### Worked example: densities of states near the Fermi level of crystals of space group P6/mmm

The densities of states near the Fermi level of 12 crystals of space group P6/mmm were calculated with PBEsol in FLEUR MaX-R8.1, and the results are collected in the following table. The calculations were done on structures relaxed beforehand with a separate method, PBE. Only the mean atomic mass does not stem from the calculations, since the formula already determines it.

```
crystal	mean atomic mass (u)	DOS within 0.2 eV of the Fermi level (states/eV per atom)
YB2	36.84	0.332
CaZn5	61.16	0.371
TaGa2	106.80	0.529
ScCo3B2	40.56	0.554
CaPt5	169.25	0.611
HfCo3C2	63.22	0.651
TaAl2	78.30	0.657
LaPt5	185.72	0.718
LaPd5	111.83	0.883
LaRu3Si2	83.05	0.937
LaNi3Pb2	121.56	1.137
LaIr5	183.34	1.318
```

The density of states near the Fermi level is highest for LaIr5, at 1.318 states/eV per atom, and lowest for YB2, at 0.332 states/eV per atom. If we order the crystals by density of states near the Fermi level, the mean atomic mass mostly increases along the list, so a higher density of states near the Fermi level tends to come with a higher mean atomic mass. One exception is LaRu3Si2 compared with CaPt5. Its density of states near the Fermi level of 0.937 states/eV per atom exceeds the 0.611 states/eV per atom of CaPt5, while its mean atomic mass of 83.05 u is lower than the 169.25 u of CaPt5. The same kind of reversal occurs for HfCo3C2 relative to TaGa2. Here HfCo3C2 is the crystal with the higher density of states near the Fermi level, 0.651 states/eV per atom as opposed to 0.529 states/eV per atom, while its mean atomic mass turns out to be lower than that of TaGa2 (63.22 u against 106.80 u). Among the crystals, 5 contain lanthanum. Their mean density of states near the Fermi level is 0.999 states/eV per atom, against 0.529 states/eV per atom for the others.